# Computed bulk modulus, Debye temperature, mean nearest-neighbour distance and Young's modulus across crystals of three elements

The table below lists the bulk modulus, Debye temperature, mean nearest-neighbour distance and Young's modulus of 7 crystals of three elements. I calculate all values with vdW-DF-cx in SIESTA 5.4.2.

| crystal | structure | bulk modulus (GPa) | elastic Debye temperature (K) | mean nearest-neighbour distance (Å) | Young's modulus (GPa) |
|---|---|---|---|---|---|
| In2AsP | P-4m2 | 59 | 253 | 2.605 | 70 |
| K5ICl4 | R-3m | 16 | 203 | 3.204 | 23 |
| AlTlSb2 | P-4m2 | 42 | 189 | 2.755 | 51 |
| LaYCl6 | P-6 | 42 | 271 | 2.853 | 54 |
| Zn4TeSe3 | P-43m | 59 | 238 | 2.510 | 60 |
| InB3N4 | P-43m | 268 | 885 | 1.714 | 380 |
| Mg3Te2Se | Immm | 54 | 322 | 2.853 | 90 |

On the whole, the bulk modulus falls as the mean nearest-neighbour distance rises: where the mean nearest-neighbour distance is larger, the bulk modulus tends to be lower. Against this tendency, Mg3Te2Se has a larger mean nearest-neighbour distance than AlTlSb2 (2.853 Å against 2.755 Å) and yet a higher bulk modulus (54 GPa against 42 GPa). The mean nearest-neighbour distance ranges from 1.714 Å for InB3N4 up to 3.204 Å for K5ICl4.